# Formation energy, density of states near the Fermi level, volume per atom and density for a set of crystals that contain indium

Below are the calculated formation energy, density of states near the Fermi level, volume per atom and density of 15 crystals that contain indium. All values were obtained with WC in SIESTA.

| crystal | structure | formation energy (eV/atom) | DOS within 0.2 eV of the Fermi level (states/eV per atom) | volume per atom (Å³) | density (g/cm³) |
|---|---|---|---|---|---|
| GaIn3Bi4 | P-43m | 0.0607 | 0.09 | 36.92 | 7.0 |
| Ga2InBiAs2 | P3m1 | -0.0782 | 0.18 | 28.00 | 6.1 |
| In4AuPd | P4/mmm | -0.2781 | 0.35 | 22.85 | 9.2 |
| In2Au3Bi | C2/m | -0.0004 | 0.37 | 21.93 | 13.0 |
| In3Ag2Au | Amm2 | -0.0151 | 0.29 | 20.19 | 10.4 |
| InP3 | R-3m | -0.1113 | 0.13 | 19.85 | 4.3 |
| InNiAuSn | P3m1 | -0.1227 | 0.52 | 19.25 | 10.5 |
| LiIn2Pd | Heusler | -0.4663 | 0.27 | 17.70 | 8.0 |
| In2NiAg2Au | P3m1 | -0.0230 | 0.31 | 17.31 | 11.2 |
| InNi2AgSb | P3m1 | -0.0583 | 0.37 | 16.97 | 9.0 |
| In2NiCu2Au | P3m1 | -0.0347 | 0.30 | 15.30 | 11.1 |
| InCu2 | P6_3/mmc | 0.0994 | 0.18 | 14.77 | 9.1 |
| In2Co2NiAu | P3m1 | 0.1004 | 0.88 | 14.55 | 11.5 |
| InNiCu | P3m1 | 0.2591 | 0.52 | 14.54 | 9.0 |
| InNi4Bi | F-43m | 0.1770 | 0.67 | 14.34 | 10.8 |

The highest density in the table belongs to In2Au3Bi, at 13.0 g/cm³. The lowest density belongs to InP3, at 4.3 g/cm³. In most cases, a higher density of states near the Fermi level goes with a higher density. The tendency does not hold for InNiCu and In2NiCu2Au. The density of states near the Fermi level of InNiCu is higher, 0.52 states/eV per atom against 0.30 states/eV per atom, but its density, 9.0 g/cm³, is lower than that of In2NiCu2Au, 11.1 g/cm³. Likewise, InNi2AgSb has a higher density of states near the Fermi level than In3Ag2Au (0.37 states/eV per atom and 0.29 states/eV per atom, respectively), while the density of InNi2AgSb (9.0 g/cm³) is lower than that of In3Ag2Au (10.4 g/cm³). Crystals that contain gold, 7 in number, average a density of 11.0 g/cm³. The rest average 7.9 g/cm³.